# Films that contain bismuth: band gap and mean nearest-neighbour distance

The band gap and mean nearest-neighbour distance given here for 11 films that contain bismuth are calculated values, obtained with PBEsol in Quantum ESPRESSO 7.5.

```
crystal           crystal structure                    film  band gap (eV)  mean nearest-neighbour distance (Å)
CaBi2(001)                     Cmcm                   9.0 Å            0.0                                3.116
In2Bi(11-20)               P6_3/mmc                   5.4 Å            0.0                                3.168
ScBi(001)                 rock salt                  18.0 Å            0.0                                2.939
Na3Bi(0001)                P6_3/mmc                  19.2 Å            0.0                                3.153
PbBi(001)                 rock salt                  12.8 Å            0.0                                3.131
SnBi(0001)                        –  8 Å, Sn at the surface            0.0                                2.959
GaBi(001)                    P4/nmm                  14.1 Å            0.0                                2.910
MnBi(11-20)               NiAs type                   4.2 Å            0.0                                2.717
GaInBi2(11-20)                 P3m1                   4.6 Å            1.1                                2.746
GaBiO3(11-20)                   R3c                  11.0 Å            2.4                                1.954
MgTiBi2O6(11-20)                R-3                   5.6 Å            3.1                                1.962
```

Values of mean nearest-neighbour distance extend from 1.954 Å, calculated for GaBiO3(11-20), up to 3.168 Å, calculated for In2Bi(11-20). A larger mean nearest-neighbour distance is in general accompanied by a smaller band gap. One departure is seen for GaInBi2(11-20), whose mean nearest-neighbour distance of 2.746 Å is larger than the 2.717 Å of MnBi(11-20), while its band gap of 1.1 eV is larger than the 0.0 eV of MnBi(11-20).